Calculations with PBE in the unnamed code supplied the density of states near the Fermi level and maximum shift of a host atom shown below for 15 silicon vacancies.

```
crystal      crystal structure                                                      defect  DOS within 0.4 eV of the Fermi level (states/eV per atom)  max. shift of a host atom (Å)
Ni5Pt3Si8                   Cm                  Si vacancy (site 2 of 6), cell of 31 atoms                                                      0.308                           0.11
NiPtIr2Si4                  Pm                  Si vacancy (site 4 of 4), cell of 31 atoms                                                      0.315                           0.12
Ni2Pd2Si3Ge                 Pm                  Si vacancy (site 3 of 3), cell of 31 atoms                                                      0.296                           0.21
TaW3Si7Ge                   Cm                  Si vacancy (site 6 of 7), cell of 35 atoms                                                      0.314                           0.09
HfTi7Si8                    Pm                  Si vacancy (site 3 of 8), cell of 31 atoms                                                      0.540                           0.17
CoNi3Si8                  R-3m                  Si vacancy (site 2 of 4), cell of 35 atoms                                                      0.251                           0.08
ScNbSi2                 Pmc2_1  Si vacancy (next to 3 Nb, 4 Sc and 2 Si), cell of 31 atoms                                                      0.475                           0.15
Co4NiSi10                 C2/m                  Si vacancy (site 5 of 5), cell of 29 atoms                                                      0.341                           0.17
Si9C                     I-4m2                  Si vacancy (site 5 of 5), cell of 49 atoms                                                      0.061                           0.49
ZrTiSi4                   F222  Si vacancy (next to 9 Si, 2 Ti and 3 Zr), cell of 35 atoms                                                      0.441                           0.09
NiPdSi2                 Pmn2_1                  Si vacancy (site 2 of 2), cell of 31 atoms                                                      0.290                           0.17
CoNiSi2                   P2_1  Si vacancy (next to 4 Co, 3 Ni and 6 Si), cell of 31 atoms                                                      0.351                           0.13
TiReSi                   P-62m                  Si vacancy (6-fold site), cell of 26 atoms                                                      0.588                           0.15
Nb3WSi8                   Immm                  Si vacancy (site 3 of 3), cell of 35 atoms                                                      0.382                           0.09
MoSi3C4                     Cm                  Si vacancy (site 3 of 6), cell of 31 atoms                                                      0.338                           0.33
```

Sorting the crystals by maximum shift of a host atom leaves the density of states near the Fermi level without any clear pattern. In this table the highest density of states near the Fermi level belongs to the Si vacancy in TiReSi (0.588 states/eV per atom) and the lowest to the Si vacancy in Si9C (0.061 states/eV per atom).